Calculations with r2SCAN+D3(BJ) in the unnamed code gave the electron affinity, ionisation energy and minimum direct gap of the 11 films that contain magnesium listed here.

```
crystal         crystal structure    film  electron affinity (eV)  ionisation energy (eV)  minimum direct gap (eV)
Mg3N2(11-20)                 R-3c  10.8 Å                    2.06                   2.921                    0.857
MgMoN2(11-20)            P6_3/mmc   7.2 Å                    3.43                   3.663                    0.231
MgZn2N2(10-11)              P-3m1   7.7 Å                    3.26                   4.037                    0.778
Mg2SnS3(10-10)              P-3m1   9.8 Å                    3.03                   4.301                    1.274
MgZnO2(010)                  C2/m   7.5 Å                    3.54                   4.909                    1.415
MgGeN2(11-20)                P3m1   8.1 Å                    3.86                   5.046                    1.185
MgZnHgTe3(100)               Imm2  11.2 Å                    3.85                   5.411                    1.566
MgHgTe2(110)                I-42d   6.8 Å                    3.61                   5.496                    1.882
MgZn2Te3(100)                Imm2  10.9 Å                    3.21                   5.602                    2.537
MgTiO3(11-20)                 R3c  10.1 Å                    4.01                   7.312                    3.307
Mg2V2O7(110)                 C2/m   5.0 Å                    4.67                   7.857                    3.185
```

The minimum direct gap ranged from 0.231 eV for MgMoN2(11-20) to 3.307 eV for MgTiO3(11-20). A larger minimum direct gap mostly went together with a higher ionisation energy. The tendency did not hold for Mg3N2(11-20) and MgMoN2(11-20). With a larger minimum direct gap (0.857 eV against 0.231 eV), Mg3N2(11-20) nevertheless had the lower ionisation energy of the two (2.921 eV against 3.663 eV). Divided into the 4 crystals that contain nitrogen and the remaining ones, the table gave mean values of minimum direct gap of 0.763 eV and 2.167 eV.